## Computed maximum atomic spin moments of crystals that contain barium

HSE06 calculations in VASP supplied the maximum atomic spin moments of the 6 crystals that contain barium in the following table. Before these calculations, all structures were relaxed with r2SCAN. Unlike the other quantities, the mean atomic mass requires no calculation beyond the formula.

```
crystal,mean atomic mass (u),max. spin moment of an atom (μB)
Ba4TiRuO8 (Cmmm),59.0,1.493
Ba2CoMoO6 (Fm-3m),52.6,2.735
Ba3Mn2O8 (R-3m),50.0,1.785
Ba2FeF6 (I4/mmm),49.4,3.719
BaCr3O4 (Cmmm),44.7,3.573
BaSrFe6O8 (Immm),43.0,3.673
```

Sorting the table by mean atomic mass shows the maximum atomic spin moment decreasing for the most part. The tendency fails for Ba2CoMoO6 relative to Ba3Mn2O8: the mean atomic mass is higher for Ba2CoMoO6 (52.6 u, as against 50.0 u), whereas the maximum atomic spin moment is larger (2.735 μB, as against 1.785 μB). Of the crystals in the table, Ba2FeF6 has the largest maximum atomic spin moment, at 3.719 μB, and Ba4TiRuO8 the smallest, at 1.493 μB. For Ba3Mn2O8 and Ba2FeF6 the mean atomic mass is nearly equal (50.0 u, 49.4 u), while the maximum atomic spin moment differs markedly (1.785 μB, 3.719 μB).